# Band gap and volume per atom of crystals of space group Immm that contain oxygen

Below are r2SCAN values of band gap and volume per atom for 10 crystals of space group Immm that contain oxygen, obtained with the unnamed code. The column of mean atomic mass follows directly from each formula.

```
crystal      band gap (eV)  volume per atom (Å³)  mean atomic mass (u)
KNaBi8I2O12            2.5                25.650                  90.8
TiSi3O8                2.3                 8.451                  21.7
Sr2NiTeO6              1.6                14.415                  45.8
Sr2FeO3                0.2                14.957                  46.5
NbVIr2O8               0.0                10.794                  54.7
Y2TaP3O                0.0                19.794                  66.8
Mg2TaO3                0.0                 9.940                  46.3
Ca2CuO3                0.0                12.393                  31.9
Sr2CuO3                0.0                14.466                  47.8
Ba2CuO3                0.0                17.017                  64.4
```

Where the mean atomic mass is higher, the volume per atom is usually larger too. Counter to this, the volume per atom of NbVIr2O8 (10.794 Å³) is smaller than that of Sr2NiTeO6 (14.415 Å³), although NbVIr2O8 has the higher mean atomic mass (54.7 u against 45.8 u). Extremes of volume per atom: KNaBi8I2O12 at 25.650 Å³ and TiSi3O8 at 8.451 Å³.